The following table holds calculated values of the density of states near the Fermi level and distance to the site's neighbours for 10 point defects in crystals that contain sulfur. The calculations were done with GFN1-xTB in tblite 0.8.0.

\begin{tabular}{lrrrr}
\hline
crystal & crystal structure & defect & DOS within 0.4 eV of the Fermi level (states/eV per atom) & mean distance to neighbours (Å) \\
\hline
NbS2 & – & Cl-doped, sheet, cell of 36 atoms & 0.8 & 2.8595 \\
ReMo3S8 & Pmm2 & 6.25\% Cl & 0.3 & 2.8501 \\
TiS & WC type & Pb-doped, cell of 36 atoms & 2.5 & 2.7847 \\
NbSeS & – & 14.3\% Bi, sheet & 0.8 & 2.6918 \\
Mo6SnS8 & R-3 & Cl-doped, cell of 30 atoms & 0.5 & 2.6631 \\
NbMoS4 & – & 16.7\% Bi, sheet & 0.5 & 2.6111 \\
Nb3S4 & P6\_3/m & Ta-doped, cell of 28 atoms & 0.9 & 2.5928 \\
NbWS4 & – & 4.17\% P, sheet & 0.6 & 2.4397 \\
PtSeS & – & 12.5\% As, sheet & 0.2 & 2.4364 \\
TiS2 & – & 11.1\% Ta, sheet & 1.5 & 2.3945 \\
\hline
\end{tabular}

Of all crystals listed, Cl-doped NbS2 has the largest distance to the site's neighbours, at 2.8595 Å, and TiS2 with 11.1% Ta the smallest, at 2.3945 Å. Within this table, the density of states near the Fermi level gives no clear indication of the distance to the site's neighbours.